For 10 crystals of space group P4/nmm that contain oxygen, the band gaps given in the table were obtained from LDA calculations performed with FLEUR MaX-R8.1. All calculations were carried out on structures that had been relaxed beforehand using rev-vdW-DF2. The column of mean atomic masses is derived from the formulas and is not a result of the calculations.

| crystal | mean atomic mass (u) | band gap (eV) |
|---|---|---|
| BiIO | 117 | 1.4 |
| Sn2PbO3 | 82 | 0.4 |
| GePbO2 | 78 | 1.2 |
| ZnPtO2 | 73 | 0.7 |
| SnO | 67 | 0.2 |
| CuSnO2 | 54 | 0.0 |
| ZnGeO2 | 43 | 1.2 |
| CuGeO2 | 42 | 0.0 |
| CuO | 40 | 0.0 |
| NiO | 37 | 0.0 |

The mean atomic mass and the band gap tend to increase together, so that crystals whose mean atomic mass is higher mostly show a larger band gap. For Sn2PbO3 and ZnGeO2 the tendency does not hold. With 82 u, the mean atomic mass of Sn2PbO3 is higher than the 43 u of ZnGeO2, yet its band gap, 0.4 eV, is smaller than 1.2 eV. Averaged over the 3 crystals that contain copper, the band gap is 0.0 eV, compared with 0.7 eV for the others. Band gaps calculated with LDA are usually smaller than measured ones.